## Calculation results for crystals that contain oxygen, band gaps

The unnamed code was used with r2SCAN+rVV10 to calculate the band gaps of 18 crystals that contain oxygen. The table gives the results. The column of mean atomic mass is not output of the calculations. It is taken from the formula.

| crystal | structure | mean atomic mass (u) | band gap (eV) |
|---|---|---|---|
| SnO2 | P4_2/mnm | 50.24 | 1.82 |
| PbO | P4/nmm | 111.60 | 1.51 |
| CaV2O6 | C2/m | 26.44 | 3.16 |
| TiO2 | Pbca | 26.62 | 2.72 |
| SrO2 | Pnma | 39.87 | 3.04 |
| Nb2O5 | C2/m | 37.97 | 2.71 |
| SrTiO3 | I4/mcm | 36.70 | 2.34 |
| MgO | Pm-3n | 20.15 | 3.29 |
| MgO | P6_3/mmc | 20.15 | 4.05 |
| AgO | P2_1/c | 61.93 | 0.11 |
| Li2O | P-3m1 | 9.96 | 2.40 |
| K2CO3 | P6_3/mmc | 23.03 | 4.14 |
| HgCr2O4 | spinel | 52.65 | 0.74 |
| SrMoO4 | I4_1/a | 41.26 | 4.14 |
| TiO2 | P4_2/mnm | 26.62 | 2.22 |
| TeO3 | C2/m | 43.90 | 2.83 |
| SiO2 | R32 | 20.03 | 6.21 |
| BiVO4 | I4_1/a | 53.99 | 2.37 |

For SiO2, the band gap is 6.21 eV. No other crystal here reaches that. At the other end stands AgO, with 0.11 eV. The band gap tends to fall as the mean atomic mass rises. It is mostly smaller where the mean atomic mass is higher. SrMoO4 and Li2O break the tendency. With 41.26 u, the mean atomic mass of SrMoO4 is higher than the 9.96 u of Li2O. Its band gap, 4.14 eV, is larger than the 2.40 eV of Li2O. Another counterexample is TeO3 compared with TiO2 (P4_2/mnm). TeO3 has the higher mean atomic mass (43.90 u vs. 26.62 u). Its band gap is larger (2.83 eV vs. 2.22 eV). The mean atomic mass is almost equal for MgO (Pm-3n) (20.15 u) and SiO2 (20.03 u). The band gap is not: 3.29 eV for MgO (Pm-3n), 6.21 eV for SiO2.